## Computed maximum atomic spin moment, maximum gap near the Fermi level and defect formation energy for point defects in crystals that contain oxygen

The table lists maximum atomic spin moment, maximum gap near the Fermi level and defect formation energy for 7 point defects in crystals that contain oxygen. We compute all values with PBE in GPAW 26.7.0.

```
crystal     crystal structure                                             defect  max. spin moment of an atom (μB)  max. gap near the Fermi level (eV)  defect formation energy (eV)
ScFeO3                    R3c                       Fe vacancy, cell of 39 atoms                             3.672                                 0.6                         2.957
Ti2VGeO8                 Cmm2  Ge-on-Ti antisite (site 2 of 2), cell of 24 atoms                             0.908                                 0.6                         3.930
BiFeO3                    R3c                        O vacancy, cell of 29 atoms                             3.698                                 0.3                         3.216
Ba3Hf2SnO9              P-3m1         Ba vacancy (site 2 of 2), cell of 29 atoms                             0.161                                 3.8                         8.515
ZnCdSn2O6                  R3         Sn vacancy (site 2 of 2), cell of 39 atoms                             0.338                                 0.8                         9.537
Zr3HfO8                 I-42m         Zr vacancy (site 2 of 2), cell of 23 atoms                             0.415                                 3.6                        15.968
Ta2Cd2O7                Fd-3m                       Cd vacancy, cell of 43 atoms                             0.381                                 2.1                         4.934
```

The table shows the maximum atomic spin moment mostly running against the maximum gap near the Fermi level: larger maximum gap near the Fermi level, smaller maximum atomic spin moment. Not every pair follows the pattern. For the Zr vacancy in Zr3HfO8 and the Sn vacancy in ZnCdSn2O6, the maximum gaps near the Fermi level are 3.6 eV and 0.8 eV, so the Zr vacancy in Zr3HfO8 has the larger maximum gap near the Fermi level, yet the maximum atomic spin moments are 0.415 μB and 0.338 μB, and the maximum atomic spin moment of the Zr vacancy in Zr3HfO8 is the larger one. The maximum gap near the Fermi level is largest for the Ba vacancy in Ba3Hf2SnO9 (3.8 eV) and smallest for the O vacancy in BiFeO3 (0.3 eV). Each defect is neutral, and its energy counts atoms exchanged with the pure elements.